Calculated lattice parameter a, transverse speed of sound and Poisson's ratio for a set of crystals of space group Pm-3m that contain oxygen

This screening covered 12 crystals of space group Pm-3m that contain oxygen. Their lattice parameter a, transverse speed of sound and Poisson's ratio were computed with SevenNet-0 in SevenNet and are collected in the table.

```
crystal   a (Å)  transverse speed of sound (km/s)  Poisson's ratio
Eu3GaO   4.9646                               1.9           0.3052
Mg3ZnO4  4.2782                               4.4           0.2690
Ca3SnO   4.8423                               2.9           0.2603
Ba3GeO   5.4728                               1.8           0.3071
SrPb3O4  5.2552                               2.0           0.3030
Sr3InO   5.2130                               2.2           0.2906
Ba3InO   5.5439                               1.7           0.3390
Ca3InO   4.8681                               2.9           0.2549
Na3AuO   4.6394                               2.1           0.2494
Sr3PbO4  5.2264                               2.5           0.2792
Ca3GeO   4.7392                               3.2           0.2621
Ba3SiO   5.4610                               1.8           0.3354
```

There is a general trend for the lattice parameter a and the Poisson's ratio to rise together, although it does not hold for every crystal. The rule does not hold for every pair. Although Ca3InO has the larger lattice parameter a (4.8681 Å, compared with 4.2782 Å for Mg3ZnO4), its Poisson's ratio of 0.2549 is lower than the 0.2690 of Mg3ZnO4. The lattice parameter a ranges from 4.2782 Å for Mg3ZnO4 to 5.5439 Å for Ba3InO.